## Computed defect formation energy, maximum shift of a host atom and gap between filled and empty levels of point defects in crystals that contain yttrium

The table below lists 11 point defects in crystals that contain yttrium with their defect formation energy, maximum shift of a host atom and gap between filled and empty levels. All of these values come from r2SCAN calculations run in the unnamed plane-wave code.

\begin{tabular}{lrrrrr}
\hline
crystal & crystal structure & defect & defect formation energy (eV) & max. shift of a host atom (Å) & gap between filled and empty levels (eV) \\
\hline
Ba2YInTe5 & Cmc2\_1 & Te-on-In antisite, cell of 36 atoms & 2.5 & 0.22 & 0.65 \\
YPdBi & half-Heusler & Bi vacancy, cell of 23 atoms & 3.8 & 0.08 & 0.00 \\
LaY3O6 & P3m1 & O interstitial, cell of 31 atoms & 0.6 & 0.77 & 4.31 \\
YSiTe3 & – & Y vacancy, sheet, cell of 39 atoms & 7.0 & 0.12 & 0.00 \\
YAlGa4N6 & Cm & Al interstitial, cell of 37 atoms & 6.9 & 0.44 & 0.00 \\
Y2CS & R-3m & S interstitial, cell of 29 atoms & 1.3 & 1.15 & 0.49 \\
LaYAl2O6 & R32 & Al vacancy, cell of 39 atoms & 12.8 & 0.59 & 0.65 \\
YScInN3 & P3m1 & Y-on-Sc antisite, cell of 24 atoms & 0.4 & 0.07 & 1.51 \\
YScGaN3 & P3m1 & Y-on-Ga antisite, cell of 24 atoms & -2.6 & 0.10 & 0.82 \\
Y4Bi3Sb & Pm-3m & Sb vacancy, cell of 31 atoms & 3.7 & 0.07 & 0.00 \\
Y2ScAlO6 & R3 & Sc-on-Y antisite (site 2 of 2), cell of 40 atoms & 0.5 & 0.16 & 4.97 \\
\hline
\end{tabular}

Roughly speaking, the crystals with the larger gap between filled and empty levels are the ones with the lower defect formation energy, though there are exceptions. The Al vacancy in LaYAl2O6 and the Sb vacancy in Y4Bi3Sb go against the trend. The Al vacancy in LaYAl2O6 has the larger gap between filled and empty levels of the two (0.65 eV versus 0.00 eV), but its defect formation energy of 12.8 eV is higher than the 3.7 eV we get for the Sb vacancy in Y4Bi3Sb. All defects here are neutral. Their energies assume that atoms are exchanged with the pure elements.